### Crystals of space group Pmma and their calculated band gaps

The following values are calculated, not measured: band gaps for 8 crystals of space group Pmma, obtained with PBE in ABINIT. The mean atomic mass follows from the formula alone and was not calculated.

```
crystal    band gap (eV)  mean atomic mass (u)
SiSn                0.00                 73.40
SnSiO4              2.12                 35.13
TiPt                0.00                121.47
Ti2AlBi             0.00                 82.92
TiSiO4              3.36                 23.32
SiGe                0.26                 50.36
LuScAl2O6           3.72                 36.99
Pt2SiGe             0.00                122.72
```

Averaged over the 3 crystals that contain oxygen, the band gap is 3.07 eV. For the rest of the table the mean is 0.05 eV. As a rule, though not without exceptions, a larger band gap goes together with a lower mean atomic mass in this table. This does not hold for LuScAl2O6 and SnSiO4. Although the band gap of LuScAl2O6 is larger (3.72 eV compared with 2.12 eV), its mean atomic mass is higher (36.99 u compared with 35.13 u).